The data set covers 6 copper-doped crystals. For each of them the change in volume per atom and distance to the site's neighbours were calculated in UPET 0.3.1 with PET-OMAD-S+D3(BJ), and the results are listed in the table.

| crystal | crystal structure | defect | change in volume (%) | mean distance to neighbours (Å) |
|---|---|---|---|---|
| Hg2TeSe | R3m | Cu-doped, cell of 28 atoms | -3.187 | 2.420 |
| MgSnSeS | R3m | Cu-doped, cell of 28 atoms | -1.450 | 2.709 |
| Ta2O5 | C2/c | Cu-doped, cell of 42 atoms | -1.543 | 1.919 |
| ZnSnP2 | I-42d | Cu-doped, cell of 32 atoms | -0.990 | 2.232 |
| CdHgS2 | Pna2_1 | Cu-doped, cell of 32 atoms | -2.613 | 2.254 |
| RuSb2 | Pnnm | Cu-doped, −2.4% biaxial strain in the (001) plane, cell of 24 atoms | 0.722 | 2.609 |

Of all entries, Cu-doped RuSb2 has the largest change in volume per atom, at 0.722 %, while Cu-doped Hg2TeSe has the smallest change in volume per atom, at -3.187 %. There is no evident connection between the distance to the site's neighbours and the change in volume per atom of the crystals listed here. With distances to the site's neighbours of 2.232 Å and 2.254 Å, Cu-doped ZnSnP2 and Cu-doped CdHgS2 are almost alike in this respect, yet their changes in volume per atom differ clearly, at -0.990 % and -2.613 %.